Calculations with PET-MAD-S 1.6 in UPET yield the change in volume per atom and distance to the site's neighbours for 14 point defects in crystals that contain tin. These values make up the table.

```
crystal,crystal structure,defect,change in volume (%),mean distance to neighbours (Å)
Sn,P6_3/mmc,"P-doped, cell of 36 atoms",-1.1,2.69
Ge3Sn,P-6m2,12.5% Bi,1.2,2.78
SiGe2Sn3,P3m1,"As-doped, cell of 24 atoms",-1.0,2.62
Cd2Sn2AsP3,C2,8.33% Se,1.2,2.74
SiGe5Sn4,R3m,20% N,-6.3,2.40
Os3Sn15O14,Cm,"N-doped, cell of 32 atoms",-0.3,2.03
SnSe,rock salt,12.5% Sb,0.4,3.03
Ta3Sn,Pm-3n,8.33% Hf,1.4,3.10
Si4GeSn2C5,Pm,"Al-doped, cell of 24 atoms",-2.9,2.13
SiSn2C,P-4m2,"Ga-doped, cell of 32 atoms",-1.8,2.27
SiSn,P-6m2,12.5% Pb,1.3,2.73
SiGe2Sn,R3m,14.3% B,-3.1,2.18
Si10GeSn,Cm,5% P,-0.8,2.36
Li3Ag3Sn2,Pmm2,"Bi-doped, cell of 32 atoms",1.2,3.02
```

The change in volume per atom and the distance to the site's neighbours mostly rise together in this table. The tendency does not hold for N-doped Os3Sn15O14 and SiGe5Sn4 with 20% N. Although the change in volume per atom is larger for N-doped Os3Sn15O14, at −0.3 % compared with −6.3 %, its distance to the site's neighbours of 2.03 Å is smaller than the 2.40 Å of SiGe5Sn4 with 20% N. For the 7 crystals that contain silicon, the mean distance to the site's neighbours is 2.38 Å. It is 2.77 Å for all other crystals.